Table of defect formation energy and maximum shift of a host atom, point defects in crystals that contain selenium

Calculation setup: PET-OMAD-S, code UPET 0.3.1. The table gives defect formation energy and maximum shift of a host atom for 17 point defects in crystals that contain selenium.

| crystal | crystal structure | defect | defect formation energy (eV) | max. shift of a host atom (Å) |
|---|---|---|---|---|
| OsSe2 | Pa-3 | Os-on-Se antisite, cell of 24 atoms | 2.957 | 0.102 |
| In5CuSe8 | F-43m | In vacancy (4-fold site), cell of 27 atoms | 2.892 | 0.215 |
| MgZn3Se2S2 | P3m1 | Zn-on-Mg antisite, cell of 32 atoms | 1.198 | 0.085 |
| RbCaLi2Se4 | I4mm | Rb interstitial, cell of 33 atoms | 0.190 | 0.268 |
| Cd3TeSeS | P3m1 | S vacancy, cell of 23 atoms | 2.604 | 1.014 |
| Sb4Te5Se | – | Te vacancy (site 2 of 3), sheet, cell of 19 atoms | 1.060 | 0.146 |
| Li2Cu2TeSe | P4mm | Te-on-Se antisite, cell of 24 atoms | 0.425 | 0.263 |
| MgCd4Te4Se | Cm | Kr interstitial, cell of 31 atoms | 2.529 | 1.757 |
| Cd3Te2Se | C2 | Se-on-Te antisite, cell of 24 atoms | -0.322 | 0.141 |
| ZnHg2Te2Se | Imm2 | Te interstitial, cell of 31 atoms | 1.065 | 2.912 |
| MgAlGaSe4 | I-4 | Mg interstitial, cell of 36 atoms | -0.214 | 0.264 |
| Ge6Te3SeS2 | P1 | Ge vacancy (site 5 of 6), cell of 23 atoms | 0.265 | 0.476 |
| Zn4TeSe2S | P-42m | Se-on-S antisite, cell of 32 atoms | 0.211 | 0.097 |
| Pb3TeSe2 | Immm | Te vacancy, cell of 29 atoms | 1.792 | 0.249 |
| GeSb2Te2Se2 | – | Ge-on-Se antisite (next to 3 Sb), sheet, cell of 28 atoms | 1.155 | 0.235 |
| Mg6SeS5 | P3m1 | Mg interstitial, cell of 37 atoms | 1.929 | 0.358 |
| CdSnTeSe | R3m | Sn-on-Te antisite, cell of 28 atoms | 1.322 | 0.210 |

The highest defect formation energy in the table belongs to the Os-on-Se antisite in OsSe2 (2.957 eV), the lowest to the Se-on-Te antisite in Cd3Te2Se (-0.322 eV). I see no consistent connection between maximum shift of a host atom and defect formation energy in these data.